Calculations with r2SCAN+rVV10 in VASP give the lattice parameter a and minimum direct gap of the 10 crystals of space group P6_3mc that contain carbon listed here.

| crystal | a (Å) | minimum direct gap (eV) |
|---|---|---|
| SnC | 3.5668 | 1.1 |
| TaBiC2 | 3.4635 | 1.6 |
| NbGaC2 | 3.4505 | 0.8 |
| TaGaC2 | 3.4429 | 1.5 |
| VBiC2 | 3.3486 | 0.8 |
| VGaC2 | 3.2984 | 1.1 |
| HfSiC2 | 3.2913 | 1.3 |
| GeC | 3.2358 | 3.4 |
| TaBC2 | 3.1645 | 0.6 |
| SiC | 3.0738 | 3.8 |

The largest lattice parameter a in the table belongs to SnC (3.5668 Å), the smallest to SiC (3.0738 Å). The minimum direct gap does not follow the lattice parameter a in any clear way for these crystals. Replacing one element by the next member of its group sometimes raises and sometimes lowers the lattice parameter a, as the series VGaC2 3.2984 Å, NbGaC2 3.4505 Å, TaGaC2 3.4429 Å shows.